Calculations with VASP 6.6.1 at the r2SCAN level supply the density of states near the Fermi level and density of the 9 crystals of space group P-6m2 assembled in the table.

```
crystal    DOS within 0.2 eV of the Fermi level (states/eV per atom)  density (g/cm³)
Ca7La                                                            1.4             2.04
Ti9Nb                                                            1.1             4.99
Cs2ZrPCl                                                         0.9             3.44
ScCu2IN2                                                         0.8             6.23
Ti4ZnPbN2                                                        0.6             7.26
Ti4AlGeC2                                                        0.4             4.81
ZrTaInC                                                          0.3             9.88
HfIn2CdO6                                                        0.1             7.39
Al2CdSnO6                                                        0.1             5.14
```

Taken together, the entries show the density of states near the Fermi level falling as the density grows in most cases, so that a higher density mostly goes with a lower density of states near the Fermi level. One departure from the trend concerns ScCu2IN2 and Ti4AlGeC2. Although the density of ScCu2IN2 is higher, at 6.23 g/cm³ compared with 4.81 g/cm³, its density of states near the Fermi level is higher, 0.8 states/eV per atom against 0.4 states/eV per atom.